# Data brief: Debye temperature and formation energy of crystals that contain cadmium

Each row is one of 9 crystals that contain cadmium. The columns give Debye temperature and formation energy. Every value was calculated with SevenNet-0, using SevenNet.

| crystal | structure | elastic Debye temperature (K) | formation energy (eV/atom) |
|---|---|---|---|
| Cd2SiGeO6 | R3 | 411 | -1.73 |
| CaMg2ZnCd2O6 | Cm | 338 | -1.92 |
| MgZn3Cd2O6 | R3 | 335 | -1.50 |
| Zn4CdO5 | R3m | 329 | -1.35 |
| CdPbO3 | R-3 | 276 | -0.99 |
| MnCdSeS | Cm | 185 | -0.55 |
| ZnCd2TeSeS | Pmn2_1 | 180 | -0.58 |
| Cd2Pb3Te2Se3 | C2/m | 166 | -0.48 |
| Cd4Hg4SeS7 | Pm | 165 | -0.39 |

- Sorting by Debye temperature roughly reverses the order by formation energy. The crystals with a higher Debye temperature mostly show a lower formation energy.
- Cd2SiGeO6 and CaMg2ZnCd2O6 form an exception. Cd2SiGeO6 has a higher Debye temperature (411 K against 338 K). Its formation energy is higher all the same (-1.73 eV/atom against -1.92 eV/atom).
- The highest formation energy belongs to Cd4Hg4SeS7, at -0.39 eV/atom. The lowest belongs to CaMg2ZnCd2O6, at -1.92 eV/atom.
- A mean formation energy of -0.50 eV/atom holds for the 4 crystals that contain selenium. The remaining ones average -1.50 eV/atom.